9 crystals that contain scandium listed. Their volume per atom and density were calculated with PBE, run in VASP 6.6.1. The mean atomic mass column comes from the formula, not from the calculations.

```
crystal              volume per atom (Å³)  density (g/cm³)  mean atomic mass (u)
Cs3Sc2 (P4/mmm)                      59.0             2.75                  97.7
ScI2Cl (P6/mmm)                      44.4             3.13                  83.6
ScAl5N6 (Pmmm)                        9.0             4.05                  22.0
Sc3Ta (P6/mmm)                       28.6             4.58                  79.0
Sc2GaSbAs2 (I4/mmm)                  25.7             4.64                  71.9
LuSc3F (Pm-3m)                       21.0             5.20                  65.8
Sc2SnSe5 (I4/mmm)                    22.1             5.66                  75.4
ScInTeSe (P4/mmm)                    26.4             5.76                  91.6
Sc3Re (Fm-3m)                        19.7             6.77                  80.3
```

- Trend: larger volume per atom, higher mean atomic mass. It holds for most rows, not all.
- Not all pairs follow. For Sc2GaSbAs2, volume per atom is 25.7 Å³ and mean atomic mass is 71.9 u. For Sc3Re, volume per atom is 19.7 Å³ and mean atomic mass is 80.3 u. So the larger volume per atom comes with the lower mean atomic mass here.
- Volume per atom runs from 9.0 Å³ for ScAl5N6 up to 59.0 Å³ for Cs3Sc2.